# Ionisation energy, electron affinity and band gap computed for films that contain oxygen

10 films that contain oxygen were calculated with HISS in the unnamed plane-wave code. The table gives their ionisation energy, electron affinity and band gap. The crystal structures had been relaxed with r2SCAN before these calculations.

```
crystal           crystal structure    film  ionisation energy (eV)  electron affinity (eV)  band gap (eV)
SiO2(101)                  P4_12_12   8.2 Å                   10.68                    2.30           8.38
BiVO4(101)                   I4_1/a   4.7 Å                    8.04                    2.93           5.11
V2O5(100)                      Pmmn   7.1 Å                    9.51                    5.33           4.18
Ba3IrO6(010)                   C2/m   6.0 Å                    5.13                    2.33           2.81
Sr2FeO3(010)                   Immm   7.6 Å                    3.93                    1.18           2.74
NiAsO4(110)                  I4_1md  13.2 Å                    9.33                    7.32           2.01
Cu2O(311)                     Pn-3m   7.6 Å                    6.04                    5.01           1.03
Mg4NiO5(100)                   C2/m  12.8 Å                    4.45                    3.47           0.98
AuO(110)                     P2_1/c  10.9 Å                    7.21                    6.48           0.73
BaSrCa2Sb2O(100)               I4mm   9.6 Å                    2.80                    2.09           0.70
```

SiO2(101) has the highest ionisation energy in the table, 10.68 eV, and BaSrCa2Sb2O(100) the lowest, 2.80 eV. Crystals with a higher ionisation energy mostly have a larger band gap as well. AuO(110) and Sr2FeO3(010) go against this: AuO(110) has the higher ionisation energy (7.21 eV against 3.93 eV), yet its band gap is smaller, 0.73 eV against 2.74 eV.